**Elastic constant C44 and volume per atom for a set of crystals of space group P3m1**

Below are 11 crystals of space group P3m1 with their elastic constant C44 and volume per atom, as calculated using the unnamed code with rVV10. Whether every crystal listed here can actually be made is not something these calculations establish. Some of them exist only on paper.

```
crystal,C44 (GPa),volume per atom (Å³)
W3MoSe2S6,14,19.250
TaW3Se2S6,12,19.621
BaAlSiH,39,21.404
MoSnSeS3,11,21.998
GeSnSeS3,10,22.846
W4Te5S3,16,23.211
GeSnSe2S2,8,23.648
Mo2Te3Se,15,25.181
W2Te3Se,16,25.216
Bi5SbTe3Se3,26,33.242
PbBr2,9,35.473
```

The highest elastic constant C44 in the table belongs to BaAlSiH (39 GPa), the lowest to GeSnSe2S2 (8 GPa). Sorting by volume per atom does not bring the elastic constants C44 into any recognisable pattern. Mean elastic constant C44: 12 GPa for the 6 crystals that contain sulfur, 21 GPa for all others.